Here are 10 single layers with their minimum direct gap and mean nearest-neighbour distance. Every value comes from an r2SCAN+rVV10 calculation run in VASP 6.6.1.

```json
[
  {"crystal": "TiSn2Se2S4", "minimum direct gap (eV)": 0.917, "mean nearest-neighbour distance (Å)": 2.5257},
  {"crystal": "SiTe2", "minimum direct gap (eV)": 1.704, "mean nearest-neighbour distance (Å)": 2.5168},
  {"crystal": "TlF", "minimum direct gap (eV)": 4.037, "mean nearest-neighbour distance (Å)": 2.4225},
  {"crystal": "Ge2Sb2S5", "minimum direct gap (eV)": 0.773, "mean nearest-neighbour distance (Å)": 2.6700},
  {"crystal": "MgPbO2", "minimum direct gap (eV)": 2.573, "mean nearest-neighbour distance (Å)": 2.1226},
  {"crystal": "ScGeBiTe4", "minimum direct gap (eV)": 1.046, "mean nearest-neighbour distance (Å)": 2.9537},
  {"crystal": "ZrHfSn2S8", "minimum direct gap (eV)": 1.862, "mean nearest-neighbour distance (Å)": 2.5379},
  {"crystal": "GeSb2Te4", "minimum direct gap (eV)": 0.620, "mean nearest-neighbour distance (Å)": 2.9632},
  {"crystal": "W2TeS3", "minimum direct gap (eV)": 1.746, "mean nearest-neighbour distance (Å)": 2.4525},
  {"crystal": "WS2", "minimum direct gap (eV)": 1.988, "mean nearest-neighbour distance (Å)": 2.4046}
]
```

GeSb2Te4 has the largest mean nearest-neighbour distance in the table, at 2.9632 Å, and MgPbO2 the smallest, at 2.1226 Å. Here mean nearest-neighbour distance and minimum direct gap pull in opposite directions. Where the mean nearest-neighbour distance is larger, the minimum direct gap is usually smaller. Compare ZrHfSn2S8 with SiTe2. ZrHfSn2S8 has a larger mean nearest-neighbour distance, 2.5379 Å against 2.5168 Å, and still its minimum direct gap, at 1.862 eV, is larger than that of SiTe2, at 1.704 eV. With 2.4225 Å and 2.4046 Å, TlF and WS2 are almost twins in mean nearest-neighbour distance. Their minimum direct gap is another matter: 4.037 eV for TlF, 1.988 eV for WS2.